# Calculated density and volume per atom of crystals that contain oxygen

BLYP+D3(BJ) calculations in VASP gave the density and volume per atom listed here for 10 crystals that contain oxygen. The mean atomic mass is not a calculated result but follows from the formula.

| crystal | density (g/cm³) | mean atomic mass (u) | volume per atom (Å³) |
|---|---|---|---|
| Al2O3 (R-3c) | 3.96 | 20 | 8.6 |
| LiNO3 (R-3c) | 2.43 | 14 | 9.4 |
| MgZn2O3 (P-3m1) | 5.79 | 34 | 9.7 |
| BPO4 (I-4) | 2.79 | 18 | 10.5 |
| HfO2 (fluorite) | 10.76 | 70 | 10.8 |
| MgO (zinc blende) | 2.86 | 20 | 11.7 |
| SnO2 (Pnnm) | 6.66 | 50 | 12.5 |
| KTaO3 (cubic perovskite) | 6.86 | 54 | 13.0 |
| SnO2 (I4_1/amd) | 5.90 | 50 | 14.1 |
| SnO (P4/nmm) | 6.22 | 67 | 18.0 |

HfO2 has the highest density in the table, 10.76 g/cm³, and LiNO3 the lowest, 2.43 g/cm³. Crystals with a higher density mostly have a higher mean atomic mass as well. Compare SnO2 (Pnnm) and SnO: the density is 6.66 g/cm³ against 6.22 g/cm³, so higher for SnO2 (Pnnm), but the mean atomic mass of SnO2 (Pnnm), 50 u, is lower than the 67 u of SnO. SnO is less dense than SnO2 (Pnnm) although its atoms are heavier, because they take up more room: 18.0 Å³ per atom against 12.5 Å³.